**Table of crystals that contain bromine with volume per atom and density**

Below are 16 crystals that contain bromine. Their volume per atom and density were calculated with PBE. The program was VASP.

| crystal | volume per atom (Å³) | density (g/cm³) |
|---|---|---|
| RuBrCl4 (P-43m) | 35.95 | 2.5 |
| Mg3ScBr3 (Pm-3m) | 30.98 | 2.7 |
| KSrBr3 (cubic perovskite) | 42.87 | 2.8 |
| Cs2SrBr4 (P4/mmm) | 51.30 | 3.1 |
| RuBrCl4 (P4/mmm) | 26.96 | 3.3 |
| ZrBr2Cl (P6/mmm) | 35.71 | 3.3 |
| RbCrBr3 (cubic perovskite) | 31.27 | 4.0 |
| RuBr4 (Pm-3m) | 34.86 | 4.0 |
| RbGeBr2 (P-6m2) | 32.42 | 4.1 |
| AuBr6 (P6/mmm) | 39.32 | 4.1 |
| SrBr3 (Cu3Au type) | 29.63 | 4.6 |
| CoBrO (P-6m2) | 17.21 | 5.0 |
| Ag2BrCl (R-3m) | 23.48 | 5.9 |
| GeBiS2Br (P4/mmm) | 24.10 | 5.9 |
| LuSeBr (P-6m2) | 24.89 | 7.4 |
| Hf4Br (Cmmm) | 23.23 | 11.3 |

No crystal in the table has a volume per atom above that of Cs2SrBr4, which is 51.30 Å³. No crystal has one below that of CoBrO, which is 17.21 Å³. The volume per atom and the density tend to move in opposite directions. There may be exceptions.

Compare AuBr6 with Mg3ScBr3. AuBr6 has a volume per atom of 39.32 Å³, Mg3ScBr3 one of 30.98 Å³. Still, AuBr6 has a higher density, with 4.1 g/cm³ against 2.7 g/cm³. The higher density of AuBr6 comes from its heavier atoms. On average they weigh 97 u, against 51 u in Mg3ScBr3. This outweighs the larger volume per atom of AuBr6. Ag2BrCl and Hf4Br have nearly the same volume per atom: 23.48 Å³ and 23.23 Å³. Their densities differ clearly: 5.9 g/cm³ and 11.3 g/cm³.